The table below gives the work function and density of states near the Fermi level of 10 films that contain phosphorus. I calculated all values with PBEsol in VASP.

```
crystal         crystal structure                    film  work function (eV)  DOS within 0.2 eV of the Fermi level (states/eV per atom)
VNiP(110)            half-Heusler                   9.5 Å                4.57                                                        1.2
Co2AsP(010)                Pmn2_1                   5.2 Å                4.88                                                        1.0
CaCo2P2(100)               I4/mmm                   3.8 Å                4.04                                                        0.9
V2PC(11-20)              P6_3/mmc                   6.1 Å                4.50                                                        0.8
LuYPCl(11-20)                 R3m                   7.8 Å                3.08                                                        0.5
LaNiBP(100)                P4/nmm                   8.1 Å                3.58                                                        0.4
MgNi2P(100)                  Pnma                  12.8 Å                3.51                                                        0.4
Y2Al3AsP(001)                   –  14 Å, P at the surface                3.54                                                        0.3
CdGeAsP(11-20)                R3m                   6.2 Å                5.10                                                        0.3
AlB2PN2(100)                 Imm2                   4.0 Å                4.73                                                        0.2
```

In this table, the work function and the density of states near the Fermi level show no clear relation to each other. Of the crystals in the table, CdGeAsP(11-20) has the largest work function (5.10 eV) and LuYPCl(11-20) the smallest (3.08 eV).